### Crystals of space group Fm-3m: maximum zone-centre phonon frequency without LO shift, elastic constant C44 and volume per atom

We calculated the maximum zone-centre phonon frequency without LO shift, elastic constant C44 and volume per atom of 10 crystals of space group Fm-3m with MACE-MPA-0, using MACE 0.3.16, and collected the results in the table below.

| crystal | max. phonon at Γ, no LO shift (cm⁻¹) | C44 (GPa) | volume per atom (Å³) |
|---|---|---|---|
| CuAu7 | 151.3 | 30.5 | 17.5 |
| MnFeNi6 | 291.6 | 133.2 | 11.3 |
| Ba2GaOsO6 | 676.4 | 83.0 | 13.4 |
| LaYTi2O6 | 742.0 | 67.9 | 12.1 |
| K2TaBiO6 | 753.0 | 72.5 | 14.3 |
| K2ZrRuO6 | 774.9 | 56.8 | 13.4 |
| Sr2CdOsO6 | 799.0 | 17.2 | 14.4 |
| Ca2TiTaO6 | 801.3 | 54.7 | 12.4 |
| SrCaTi2O6 | 840.2 | 103.6 | 12.0 |
| NaTiTa2O6 | 861.3 | 32.0 | 12.7 |

The highest elastic constant C44 belongs to MnFeNi6 (133.2 GPa), the lowest elastic constant C44 to Sr2CdOsO6 (17.2 GPa). Ordering the crystals by rising volume per atom puts them roughly in order of falling elastic constant C44.

The tendency does not hold for K2TaBiO6 and Ca2TiTaO6. With 14.3 Å³, K2TaBiO6 has a larger volume per atom than Ca2TiTaO6 (12.4 Å³), while its elastic constant C44, 72.5 GPa, is higher than that of Ca2TiTaO6 (54.7 GPa). Here is a further case. LaYTi2O6 has a volume per atom of 12.1 Å³ and an elastic constant C44 of 67.9 GPa. Ba2GaOsO6 has a larger volume per atom of 13.4 Å³, yet its elastic constant C44 is higher, at 83.0 GPa. K2TaBiO6 and Sr2CdOsO6 have nearly the same volume per atom (14.3 Å³ and 14.4 Å³) but clearly different elastic constant C44 (72.5 GPa and 17.2 GPa).